### A look at effective hole mass and effective electron mass in crystals of space group Cm that contain oxygen

Collected below are 17 crystals of space group Cm that contain oxygen and their effective hole mass and effective electron mass, each value the result of a PBE calculation in CP2K 2026.2. The atoms sit where a prior relaxation with PBEsol placed them.

| crystal | hole mass (mₑ) | electron mass (mₑ) |
|---|---|---|
| Zn3CdO4 | 0.26 | 0.09 |
| MgZn6CdO8 | 0.49 | 0.16 |
| GaInO3 | 1.96 | 0.18 |
| In2GeSnO7 | 2.05 | 0.23 |
| AlGa2InO6 | 2.85 | 0.26 |
| AlGa3O6 | 4.03 | 0.28 |
| Al2GaInO6 | 3.23 | 0.30 |
| Al3InO6 | 2.84 | 0.36 |
| Ca5CdO6 | 2.10 | 0.43 |
| ZrHfGe2O8 | 2.37 | 0.55 |
| Ba3HfTi2O9 | 1.18 | 0.67 |
| HfTi3O8 | 1.38 | 0.71 |
| HfTi2Pb3O9 | 0.51 | 0.88 |
| Hf2N2O | 1.28 | 1.26 |
| Ti2SnPb3O9 | 0.58 | 1.30 |
| Sc3AlO6 | 2.36 | 1.62 |
| NbVMn2O7 | 1.20 | 2.04 |

Looking at effective electron mass alone, NbVMn2O7 leads with 2.04 mₑ, and Zn3CdO4 trails with 0.09 mₑ. As for effective hole mass and effective electron mass, the table gives no sign that one tracks the other. For effective electron mass, the 5 crystals that contain indium average 0.27 mₑ, against 0.83 mₑ for the others.